Band gap and mean nearest-neighbour distance of single layers that contain sulfur

Values of band gap and mean nearest-neighbour distance for 12 single layers that contain sulfur are given below. They were computed with SIESTA using AM05.

```
crystal	band gap (eV)	mean nearest-neighbour distance (Å)
NbS2	0.00	2.4686
NbSeS	0.00	2.5108
GeBiSbS4	0.00	2.6861
NbWS4	0.00	2.4171
CrCoS2Br2	0.00	2.3277
HfMoSnS6	0.27	2.4574
NbSI2	0.49	2.5115
CdSnSeS	0.72	2.5883
HfSn2S6	0.84	2.5699
SnPbSeS	0.98	2.7063
PbS	1.65	2.6968
In2SeS	1.74	2.6062
```

GeBiSbS4 and PbS have nearly the same mean nearest-neighbour distance (2.6861 Å and 2.6968 Å) but clearly different band gap (0.00 eV and 1.65 eV). The data show a general tendency for band gap to increase as mean nearest-neighbour distance increases. GeBiSbS4 departs from the tendency relative to NbSI2: mean nearest-neighbour distance 2.6861 Å against 2.5115 Å, band gap 0.00 eV against 0.49 eV. Its band gap is thus smaller although its mean nearest-neighbour distance is larger. The 4 crystals that contain niobium have a mean band gap of 0.12 eV. For the others, the mean is 0.78 eV.